Here are 11 point defects in crystals that contain selenium, each with its maximum shift of a host atom and gap between filled and empty levels. The numbers come from calculations with LDA, run in SIESTA 5.4.2.

| crystal | crystal structure | defect | max. shift of a host atom (Å) | gap between filled and empty levels (eV) |
|---|---|---|---|---|
| In2SeS | – | S vacancy, sheet, cell of 35 atoms | 0.3 | 0.96 |
| MgSe | rock salt | Se vacancy, cell of 31 atoms | 0.3 | 0.82 |
| Cd2AsPSe6 | – | Se-on-Cd antisite (site 2 of 2), sheet, cell of 30 atoms | 0.6 | 0.47 |
| In4Se3S | P3m1 | S vacancy, cell of 31 atoms | 0.2 | 0.44 |
| Cd5Te2SeS2 | R3m | S vacancy (site 2 of 2), cell of 29 atoms | 0.9 | 0.37 |
| Pt3Se5S | – | Pt vacancy (next to 2 S and 4 Se), sheet, cell of 26 atoms | 2.1 | 0.35 |
| HfSe2 | CdI2 type | Hf vacancy, +1.5% biaxial strain in the (0001) plane, cell of 26 atoms | 0.9 | 0.26 |
| MoTeSe | P-6m2 | Te vacancy, cell of 23 atoms | 0.1 | 0.14 |
| Hg2SeS | P3m1 | O interstitial, −0.75% biaxial strain in the (0001) plane, cell of 37 atoms | 0.7 | 0.00 |
| MoSeS | P-6m2 | Mo vacancy (next to 6 Se), cell of 23 atoms | 0.1 | 0.00 |
| TiSnSeS3 | P3m1 | S-on-Sn antisite, cell of 24 atoms | 0.1 | 0.00 |

In this table, the maximum shift of a host atom and the gap between filled and empty levels show no clear relation.